## Crystals of space group R-3m: Fermi velocities

We calculated the Fermi velocities of 17 crystals of space group R-3m with WC. The calculations were run in FLEUR MaX-R8.1. The results are in the table. The relaxation of the structures was done beforehand, with PBEsol. We did not calculate the mean atomic mass. It comes directly from the formula of each crystal.

```
crystal	mean atomic mass (u)	mean Fermi velocity (×10⁵ m/s)
Ag	107.9	12.9
Cd2TeSe	107.8	4.7
Cu3Au	96.9	10.5
NiSn	88.7	5.3
ZnAg	86.6	11.7
InAuO2	85.9	1.9
In2AsP	83.9	7.2
NbCu	78.2	5.4
AlAg	67.4	9.4
TiWN2	64.9	6.1
Ga2AsP	61.3	8.4
MnCo	56.9	3.2
TiCu	55.7	3.5
Al2NiAg	55.1	7.4
Nb2CN	53.0	7.4
InBP2	46.9	9.6
Al2AsP	40.0	7.1
```

For these crystals, the mean atomic mass does not follow the Fermi velocity in any clear way. In the series Al2AsP 7.1 ×10⁵ m/s, Ga2AsP 8.4 ×10⁵ m/s, In2AsP 7.2 ×10⁵ m/s, one element moves down its group. The Fermi velocity does not change in one direction only. Ag has the highest Fermi velocity in the table, at 12.9 ×10⁵ m/s. InAuO2 has the lowest Fermi velocity, at 1.9 ×10⁵ m/s.